## Computed maximum shift of a host atom and defect formation energy for point defects in crystals that contain thorium

Below are 10 point defects in crystals that contain thorium. The columns give their maximum shift of a host atom and defect formation energy. These values come from PET-OMat-S calculations in UPET.

```
crystal,crystal structure,defect,max. shift of a host atom (Å),defect formation energy (eV)
ThAl4C4,I4/m,"Th-on-Al antisite, cell of 27 atoms",0.32,1.9
ThRu2Ge2,I4/mmm,"Ru vacancy, cell of 24 atoms",0.25,1.2
ThCl4,I4_1/amd,"Th vacancy, cell of 29 atoms",0.60,0.0
Th2Ni17,P6_3/mmc,"Ni-on-Th antisite (18-fold site), cell of 38 atoms",0.09,5.3
ThLuAl6,P-6m2,"Lu-on-Al antisite (12-fold site), cell of 24 atoms",0.24,0.9
Th3HfPd12,P-3m1,"H interstitial, cell of 33 atoms",0.08,0.5
ThSbTe,P4/nmm,"Th vacancy, cell of 23 atoms",0.08,1.9
ThAl3,P6_3/mmc,"C interstitial, cell of 25 atoms",0.14,0.9
ThRu3B2,P6/mmm,"Th vacancy, cell of 35 atoms",0.53,2.6
ThRu2,I4_1/amd,"Ru-on-Th antisite, +1% biaxial strain in the (001) plane, cell of 24 atoms",0.26,2.7
```

The defect formation energy does not follow the maximum shift of a host atom in any clear way here. We treat neutral defects only. Atoms are exchanged with the pure elements in the energies given.